The table lists the mean nearest-neighbour distance and formation energy of 16 crystals of space group Cmcm that contain aluminium, calculated with PBEsol in VASP. The mean atomic mass in the table is determined by the composition alone and is not an output of the calculations.

| crystal | mean nearest-neighbour distance (Å) | formation energy (eV/atom) | mean atomic mass (u) |
|---|---|---|---|
| Al4O5 | 1.8250 | -2.65 | 20.88 |
| LaAlO3 | 1.8768 | -3.37 | 42.78 |
| NaAlF4 | 1.8876 | -3.35 | 20.99 |
| CdAl2O4 | 1.9544 | -2.46 | 32.91 |
| AlMoB | 2.1494 | -0.49 | 44.58 |
| AlNi | 2.3715 | -0.45 | 42.84 |
| MnAl6 | 2.4843 | -0.18 | 30.98 |
| AlNiRu | 2.5675 | -0.25 | 62.25 |
| AlW | 2.5939 | 0.07 | 105.41 |
| AlAs | 2.6183 | -0.23 | 50.95 |
| Al2Cu | 2.6710 | -0.06 | 39.17 |
| AlGa | 2.6944 | 0.12 | 48.35 |
| Al3Sb2As | 2.6962 | -0.07 | 66.56 |
| TiAl2 | 2.7217 | -0.35 | 33.94 |
| ZrAl | 2.7546 | -0.47 | 59.10 |
| YVAl6 | 2.7719 | -0.22 | 37.72 |

A higher formation energy is mostly accompanied by a larger mean nearest-neighbour distance in this table. An exception is MnAl6: its formation energy is higher than that of ZrAl (-0.18 eV/atom against -0.47 eV/atom), yet its mean nearest-neighbour distance is smaller (2.4843 Å against 2.7546 Å). With 2.7719 Å, the mean nearest-neighbour distance of YVAl6 is the largest in the set. With 1.8250 Å, that of Al4O5 is the smallest.